# Change in volume per atom and distance to the site's neighbours of point defects in crystals that contain selenium

Let's start with the table. It has 11 point defects in crystals that contain selenium, and the change in volume per atom and distance to the site's neighbours for each come from calculations with r2SCAN in VASP 6.6.1.

| crystal | crystal structure | defect | change in volume (%) | mean distance to neighbours (Å) |
|---|---|---|---|---|
| Cu2ZnSnSe4 | I-4 | Pd-doped, cell of 32 atoms | −1.86 | 2.464 |
| CdAg2GeTe2Se2 | C2 | Pb-doped, cell of 32 atoms | 2.30 | 3.015 |
| ZnHg3Se2S2 | Pmm2 | Br-doped, cell of 32 atoms | 1.94 | 2.929 |
| InCuSe2 | I-42d | Ga-doped, cell of 32 atoms | −1.45 | 2.460 |
| Cd3Hg2Te3Se2 | R3m | Sb-doped, cell of 30 atoms | −0.36 | 2.754 |
| Al3CuAs2Se2 | P-4m2 | Sn-doped, cell of 32 atoms | 2.20 | 2.691 |
| CdCu2GeSe4 | I-42m | 25% As | −0.68 | 2.426 |
| SnSb2Te2Se2 | R-3m | Bi-doped, cell of 28 atoms | 1.01 | 2.971 |
| CaSe | rock salt | Bi-doped, cell of 32 atoms | 0.90 | 3.030 |
| CdSe | wurtzite | 5.56% Nb | 0.31 | 2.583 |
| Cd5Te3Se2 | R3m | Ag-doped, cell of 30 atoms | −0.87 | 2.744 |

A crystal with a larger distance to the site's neighbours here usually also has a larger change in volume per atom, though it isn't a strict rule. Against the trend, Bi-doped CaSe has a larger distance to the site's neighbours than Sn-doped Al3CuAs2Se2, 3.030 Å against 2.691 Å, and a change in volume per atom that is smaller, 0.90 % against 2.20 %.